**Computed mean nearest-neighbour distance and surface energy for films with (010) faces that contain molybdenum**

The table below lists the mean nearest-neighbour distance and surface energy of 15 films with (010) faces that contain molybdenum, all calculated with SevenNet-l3i5 in SevenNet 0.13.0.

```
crystal,crystal structure,film,mean nearest-neighbour distance (Å),surface energy (J/m²)
TaNbW2Mo2(010),Amm2,6.8 Å,2.724,2.401
ZrTaMo(010),Cmmm,20.8 Å,2.715,1.332
TiMo(010),Cmmm,11.6 Å,2.708,1.862
W3Mo2(010),Fmmm,9.0 Å,2.691,2.977
AlMo3(010),Immm,6.6 Å,2.665,2.299
WMo2(010),C2/m,4.4 Å,2.656,2.532
W2MoSi4Ge2(010),Imm2,19.6 Å,2.583,2.130
WMoSi4(010),P2_1/m,9.0 Å,2.526,1.573
TiMoP2(010),Imm2,8.3 Å,2.426,2.022
Ti2WMoC4(010),C2/m,4.6 Å,2.113,3.059
ZrTiMo2C4(010),C2/m,7.7 Å,2.091,2.621
NiMo2B2(010),Immm,6.7 Å,2.048,2.985
Ta2MoCN2(010),Amm2,13.6 Å,2.042,2.588
CrW2MoN4(010),Cm,4.2 Å,1.996,1.720
MoSi2C3(010),Imm2,19.2 Å,1.888,1.715
```

For these crystals, surface energy and mean nearest-neighbour distance do not follow each other in any clear way. For mean nearest-neighbour distance, the extremes are TaNbW2Mo2(010) (2.724 Å), with the largest value, and MoSi2C3(010) (1.888 Å), with the smallest value. Despite nearly matching surface energy (2.977 J/m² for W3Mo2(010), 2.985 J/m² for NiMo2B2(010)), the two differ clearly in mean nearest-neighbour distance, with 2.691 Å and 2.048 Å.